# Density, volume per atom and band gap computed for crystals of space group Pmn2_1

This file covers 8 crystals of space group Pmn2_1. Their density, volume per atom and band gap are results of calculations with r2SCAN in the unnamed code, not measured values.

```
crystal     density (g/cm³)  volume per atom (Å³)  band gap (eV)
Cu2HgSnS4               5.6                  21.3            0.0
AlBAs2                  4.3                  18.0            0.8
ZrTaIr2Si2             12.9                  15.3            0.0
PtIrSi2                12.6                  14.6            0.0
SrRu2PbO6               8.0                  12.3            0.0
TiVCo2Si2               6.2                  12.3            0.0
SiGeO4                  5.3                   8.5            3.9
FeNiB2                  7.3                   7.7            0.0
```

The volume per atom ranges from 7.7 Å³ for FeNiB2 to 21.3 Å³ for Cu2HgSnS4. The density does not follow the volume per atom in any evident way within this set. To convert from atomic quantities, divide the mean atomic mass in u by the volume per atom in Å³ and multiply by 1.6605. The result is the density in g/cm³.